Table of Poisson's ratio and Debye temperature for crystals that contain nitrogen

Calculations with PET-MAD-S 1.6 in UPET gave Poisson's ratio and Debye temperature for 15 crystals that contain nitrogen. The table collects the results. The mean atomic mass is taken from the formula, not from the calculations.

```
crystal              Poisson's ratio  elastic Debye temperature (K)  mean atomic mass (u)
Sc2Al3InN6 (Amm2)              0.206                            849                 30.81
GaAlN2 (P3m1)                  0.248                            743                 31.18
ZrPN3 (Amm2)                   0.329                            587                 32.84
Zr3Si3N8 (R3)                  0.282                            619                 33.57
AlGa2N3 (Immm)                 0.236                            813                 34.74
Si2Ge3SnN8 (Pm)                0.307                            587                 36.06
Nb2V2CN3 (P3m1)                0.210                            822                 42.72
Ba3SrSi4N8 (Cm)                0.346                            355                 45.25
ScIn5N6 (P3m1)                 0.330                            389                 58.59
Ga2In2AsN3 (Pm)                0.350                            287                 60.75
Zr2TaC2N (I4/mmm)              0.223                            581                 66.90
Zr3Hf2SiCN3 (Imm2)             0.230                            527                 71.28
Al2In4Sb4PN (P-4m2)            0.306                            244                 87.11
Hf4TaN5 (I4/mmm)               0.300                            413                 96.49
Ta4CN (P312)                   0.288                            399                124.97
```

A higher Poisson's ratio mostly goes with a lower Debye temperature. This is a tendency, not a strict rule. Compare ZrPN3 with Ta4CN. The Poisson's ratio of ZrPN3 is higher: 0.329 against 0.288. The Debye temperature of ZrPN3 is higher: 587 K against 399 K. The Poisson's ratio hardly separates Si2Ge3SnN8 (0.307) from Al2In4Sb4PN (0.306). The Debye temperature does, at 587 K against 244 K.